For 12 crystals that contain germanium, the density, volume per atom and minimum direct gap were calculated with PBEsol+U, using VASP, and are summarised in the table. Mean atomic masses were determined from the formulae and are not outputs of the calculations.

```
crystal    structure  mean atomic mass (u)  density (g/cm³)  volume per atom (Å³)  minimum direct gap (eV)
Si3GeO8         P2/m                    24            4.756                 8.288                      3.7
SiGeO4          Cmmm                    27            5.232                 8.713                      2.8
HfSi2GeO8       Immm                    36            6.374                 9.449                      2.3
TiGeO4          Cmmm                    31            5.006                10.200                      1.5
Ti3GeO8         P2/m                    29            4.548                10.474                      1.9
GeSnO4          Cmmm                    43            6.484                10.898                      0.8
GeSn3O8         P2/m                    46            6.664                11.560                      0.8
Hf3GeO8         P2/m                    61            8.732                11.665                      2.5
Mg2GeO4        I-42d                    26            3.638                12.079                      3.3
Cd2GeO4        I-42d                    52            5.962                14.382                      1.0
SiGeO4         F-43m                    27            2.364                19.282                      4.0
GeO2           Fd-3m                    35            2.671                21.679                      2.4
```

A higher mean atomic mass mostly goes with a higher density. An exception is seen for GeO2 and SiGeO4 (Cmmm): GeO2 has the higher mean atomic mass of the two (35 u against 27 u), yet its density is lower (2.671 g/cm³ against 5.232 g/cm³). The lower density of GeO2 compared with SiGeO4 (Cmmm) is explained by its larger volume per atom, 21.679 Å³ against 8.713 Å³. The higher mean atomic mass of GeO2 is outweighed by this, as density is mean atomic mass over volume per atom.